Calculated lattice parameter a and minimum direct gap of crystals of space group P-6m2 that contain tellurium

Using the unnamed code at the PBE+D3(BJ) level, we obtain the lattice parameter a and minimum direct gap of 7 crystals of space group P-6m2 that contain tellurium, listed in the table.

| crystal | a (Å) | minimum direct gap (eV) |
|---|---|---|
| WMoTe4 | 3.498 | 1.0 |
| WTeSe | 3.385 | 0.7 |
| MoTeSe | 3.384 | 0.7 |
| WMoTe2Se2 | 3.388 | 0.5 |
| GaInTe2 | 4.191 | 0.3 |
| GaInTeSe | 4.056 | 0.3 |
| InTe | 4.323 | 0.2 |

The minimum direct gap and the lattice parameter a tend to run in opposite directions: where the minimum direct gap is larger, the lattice parameter a is usually smaller. WMoTe4 departs from this tendency. Its minimum direct gap is larger than that of WTeSe (1.0 eV against 0.7 eV), but its lattice parameter a is larger (3.498 Å against 3.385 Å). InTe gives the largest lattice parameter a, 4.323 Å. At the other end, MoTeSe gives 3.384 Å.